Elastic constant C12, entropy at 298 K and longitudinal speed of sound of crystals that contain oxygen

For 8 crystals that contain oxygen the elastic constant C12, entropy at 298 K and longitudinal speed of sound were computed with PET-OMAD-S, using UPET, and the results are listed below.

```
crystal   structure  C12 (GPa)  entropy at 298 K (J/(K·mol of atoms))  longitudinal speed of sound (km/s)
BaTiO3          R3m         73                                   21.7                                 5.5
Ba2CuIO2       R-3m         35                                   37.9                                 3.4
CO2        P4_32_12         24                                    7.8                                 9.9
MoPbO4       I4_1/a         67                                   27.2                                 3.9
RbLaO2         R-3m         51                                   32.2                                 5.5
SiO2           Pa-3        173                                    8.6                                11.8
KYO2           R-3m         54                                   24.3                                 6.0
Ag2O      CdI2 type         85                                   35.0                                 4.2
```

SiO2 has the highest longitudinal speed of sound, at 11.8 km/s, while Ba2CuIO2 has the lowest, at 3.4 km/s. In most cases, a crystal whose entropy at 298 K is higher has a longitudinal speed of sound that is lower. RbLaO2 and MoPbO4 are a case where the trend breaks. Although RbLaO2 has the higher entropy at 298 K, at 32.2 J/(K·mol of atoms) versus 27.2 J/(K·mol of atoms), its longitudinal speed of sound is higher, at 5.5 km/s versus 3.9 km/s.